### Outward shift of the neighbours, maximum gap near the Fermi level and maximum atomic spin moment computed for point defects in crystals that contain hafnium

For 10 point defects in crystals that contain hafnium, the outward shift of the neighbours, maximum gap near the Fermi level and maximum atomic spin moment were calculated with PBEsol in the unnamed code and collected in the table below.

```
crystal    crystal structure                                             defect  mean outward shift of neighbours (Å)  max. gap near the Fermi level (eV)  max. spin moment of an atom (μB)
HfTi2VO8                  Pm  Hf-on-Ti antisite (site 2 of 2), cell of 24 atoms                                   0.1                                 1.2                               0.8
HfSnO4                    Cm         Sn vacancy (site 2 of 2), cell of 35 atoms                                   0.1                                 1.6                               0.9
HfTiO4                Pmc2_1                       Hf vacancy, cell of 23 atoms                                  -0.3                                 2.0                               0.6
ZrHfO4                 P-4m2                       Hf vacancy, cell of 23 atoms                                   0.1                                 3.1                               0.6
ZrHf2TiO8              P-42m                       Hf vacancy, cell of 47 atoms                                   0.2                                 3.1                               0.3
ZrHfGe2O8                I-4         Ge vacancy (site 2 of 2), cell of 23 atoms                                   0.2                                 3.3                               0.6
ZrHf3O8                 Pmm2         Hf vacancy (site 1 of 2), cell of 23 atoms                                   0.1                                 3.7                               0.6
SrHfO3                  Pnma                       Hf vacancy, cell of 39 atoms                                   0.1                                 3.8                               0.4
Mg2HfGeO6                 R3         Mg vacancy (site 2 of 2), cell of 39 atoms                                   0.1                                 4.0                               0.2
Mg2HfSiO6                 R3                Mg-on-Si antisite, cell of 40 atoms                                   0.2                                 4.9                               0.1
```

The table showed a tendency for crystals of larger maximum gap near the Fermi level to have a smaller maximum atomic spin moment. The tendency did not hold for the Hf vacancy in ZrHf3O8 and the Hf vacancy in ZrHf2TiO8. With a larger maximum gap near the Fermi level (3.7 eV against 3.1 eV), the Hf vacancy in ZrHf3O8 nevertheless had the larger maximum atomic spin moment of the two (0.6 μB against 0.3 μB).

No crystal in the table exceeded the Mg-on-Si antisite in Mg2HfSiO6 in maximum gap near the Fermi level, which came to 4.9 eV, and none fell below the Hf-on-Ti antisite in HfTi2VO8, at 1.2 eV. Divided into the 3 crystals that contain titanium and the remaining ones, the table gave mean values of maximum gap near the Fermi level of 2.1 eV and 3.5 eV.